## Calculated gap between filled and empty levels and maximum shift of a host atom for point defects in crystals that contain gallium

Here you will find 9 point defects in crystals that contain gallium, each with its gap between filled and empty levels and maximum shift of a host atom as calculated in Quantum ESPRESSO 7.5 at the PBEsol level.

```
crystal    crystal structure                                               defect  gap between filled and empty levels (eV)  max. shift of a host atom (Å)
Sc3GaN4                 Pmmm                  Sc-on-Ga antisite, cell of 32 atoms                                     0.295                           0.04
Al2GaInN4                 Pm    Ga-on-Al antisite (site 1 of 2), cell of 32 atoms                                     1.740                           0.05
GaInN2                   R3m  N vacancy (next to 1 Ga and 3 In), cell of 27 atoms                                     0.000                           0.18
AlGaIn2O6                 R3  O vacancy (next to 1 Al and 1 Ga), cell of 39 atoms                                     1.377                           0.24
GaBP2                   P3m1     B-on-Ga antisite (site 1 of 2), cell of 32 atoms                                     0.186                           0.24
Ga5InP6                 Pmm2            P vacancy (site 1 of 4), cell of 23 atoms                                     0.000                           0.33
Sc2GaInO6                 R3                     O interstitial, cell of 41 atoms                                     2.957                           0.70
Ga2O3                   R-3c                     O interstitial, cell of 41 atoms                                     2.111                           0.73
AlGaIn4N6               P3m1                    Ga interstitial, cell of 37 atoms                                     0.000                           1.26
```

Averaged over the 3 crystals that contain oxygen, the gap between filled and empty levels is 2.148 eV. For the rest it is 0.370 eV. Knowing the gap between filled and empty levels of a crystal in this table tells you little about its maximum shift of a host atom.